Fermi velocities of crystals of two elements

The table lists the Fermi velocities of 6 crystals of two elements, calculated with PBEsol in FLEUR. Structures had been relaxed with PBE before these calculations. The mean atomic mass column follows directly from each formula.

```
crystal           mean Fermi velocity (×10⁵ m/s)  mean atomic mass (u)
InBi (NiAs type)                            7.79                   162
CoSi2 (fluorite)                            7.45                    38
FeNi2 (I4/mmm)                              3.56                    58
NiCu (R-3m)                                 3.30                    61
YMg (CsCl type)                             3.04                    57
YZn (CsCl type)                             3.03                    77
```

Knowing the mean atomic mass of a crystal in this table says little about its Fermi velocity. Of all entries, InBi has the highest Fermi velocity, at 7.79 ×10⁵ m/s, and YZn the lowest, at 3.03 ×10⁵ m/s.